Below are 7 crystals of space group Pa-3 that contain sulfur with their density and lattice parameter a, as calculated in the unnamed code with r2SCAN. The mean atomic mass in the table comes straight from the formula, not from the calculations.

```
crystal  density (g/cm³)  mean atomic mass (u)  a (Å)
ZrS2               4.053                  51.8  6.338
TaS2               7.312                  81.7  6.061
PdS2               5.444                  56.8  5.926
PtS2               8.527                  86.4  5.867
OsS2               9.426                  84.8  5.638
RuS2               6.142                  55.1  5.632
FeS2               5.049                  40.0  5.404
```

For these crystals, knowing the mean atomic mass tells you little about the lattice parameter a. The largest lattice parameter a in the table belongs to ZrS2 (6.338 Å), the smallest lattice parameter a to FeS2 (5.404 Å).